## Calculated mean nearest-neighbour distance and formation energy of crystals of space group R3m

The table below gives mean nearest-neighbour distance and formation energy for 12 crystals of space group R3m, calculated with LDA using SIESTA.

```
crystal      mean nearest-neighbour distance (Å)  formation energy (eV/atom)
InBiTe3                                   2.9984                       −0.24
SnSb2Te2Se2                               2.9387                       −0.25
ZnAu2Sn2Pb                                2.7458                       −0.04
GaAlSb2                                   2.6384                       −0.15
GaTe                                      2.5365                       −0.30
Ga5Sb2As2P                                2.4663                       −0.21
Nb3SnS8                                   2.4634                       −0.99
Si4Ge5Sn                                  2.4212                        0.06
AlAuTeS                                   2.3718                       −0.35
Si4Ge4PbC                                 2.2913                        0.41
AlGa4P3N2                                 2.1190                       −0.49
Si3GePb2C4                                2.0366                        0.49
```

In this table the formation energy and the mean nearest-neighbour distance show no clear relation. If you separate the 3 crystals that contain germanium from the others, their mean formation energy is 0.32 eV/atom, against −0.34 eV/atom for the remainder.